Listed here are 11 crystals with the fluorite structure with their minimum direct gaps, calculated at the PBE0@PBE level using GPAW 26.7.0. The crystal structures were relaxed beforehand with a different method, PBEsol. The mean atomic mass in the table is not a result of the calculations but follows from the chemical formula.

| crystal | mean atomic mass (u) | minimum direct gap (eV) |
|---|---|---|
| PbCl2 | 92.70 | 5.95 |
| SrBr2 | 82.48 | 6.40 |
| PbF2 | 81.73 | 6.60 |
| HfO2 | 70.16 | 6.36 |
| BaF2 | 58.44 | 9.76 |
| SrCl2 | 52.84 | 7.62 |
| SrF2 | 41.87 | 10.00 |
| ZrO2 | 41.07 | 6.46 |
| CaCl2 | 36.99 | 7.18 |
| CaF2 | 26.02 | 10.60 |
| MgF2 | 20.77 | 10.05 |

Among these crystals, the minimum direct gap reaches its maximum of 10.60 eV for CaF2 and its minimum of 5.95 eV for PbCl2. Crystals with a larger minimum direct gap mostly have a lower mean atomic mass. BaF2 does not fit this tendency: its minimum direct gap is larger than that of ZrO2 (9.76 eV against 6.46 eV), yet its mean atomic mass is higher (58.44 u against 41.07 u). Although the minimum direct gap is almost equal for SrBr2 (6.40 eV) and ZrO2 (6.46 eV), the mean atomic mass is 82.48 u for SrBr2 and 41.07 u for ZrO2. For SrF2 10.00 eV, SrCl2 7.62 eV, SrBr2 6.40 eV, which varies only one element down a group of the periodic table, the minimum direct gap falls from each member to the next.